Data brief on crystals of space group I4mm that contain oxygen: minimum direct gap and mean nearest-neighbour distance

I ran r2SCAN calculations in VASP on 20 crystals of space group I4mm that contain oxygen, and the table below collects their minimum direct gap and mean nearest-neighbour distance.

```
crystal         minimum direct gap (eV)  mean nearest-neighbour distance (Å)
CdCu2WO4                          0.675                                 2.00
W3MoO12                           0.690                                 1.82
TiWO5                             1.082                                 1.85
BaMg3Nb2Al2O12                    1.296                                 1.93
LaScZnO4                          1.774                                 1.98
WSiO5                             2.062                                 1.71
KNa2CuO2                          2.358                                 2.11
ZrHfN2O                           2.526                                 2.02
Sr3HfTiO7                         2.582                                 2.13
LaAlPbO4                          2.765                                 2.10
Mg2ZnSnO4                         2.868                                 2.07
SrMgTi2O6                         3.015                                 1.94
TiSnPb2O6                         3.094                                 2.09
BaLaInO4                          3.780                                 2.22
Ba3HfSnO7                         3.819                                 2.24
Sr3ZrHfO7                         4.086                                 2.19
SrLaInO4                          4.101                                 2.18
Ca3ZrHfO7                         4.112                                 2.14
Sr3HfSnO7                         4.151                                 2.17
Ca3HfSnO7                         4.298                                 2.12
```

Crystals with a larger minimum direct gap mostly have a larger mean nearest-neighbour distance as well, though not in every case. I note an exception in Ca3HfSnO7 and BaLaInO4. The minimum direct gap is 4.298 eV for Ca3HfSnO7 and 3.780 eV for BaLaInO4, and the mean nearest-neighbour distance is 2.12 Å and 2.22 Å, so the mean nearest-neighbour distance of Ca3HfSnO7 is smaller. The tendency also fails for WSiO5 and CdCu2WO4. I get 2.062 eV and 0.675 eV for the minimum direct gap, so WSiO5 has the larger minimum direct gap, but I get 1.71 Å and 2.00 Å for the mean nearest-neighbour distance, so its mean nearest-neighbour distance is smaller. For minimum direct gap, the range runs from 0.675 eV for CdCu2WO4 up to 4.298 eV for Ca3HfSnO7.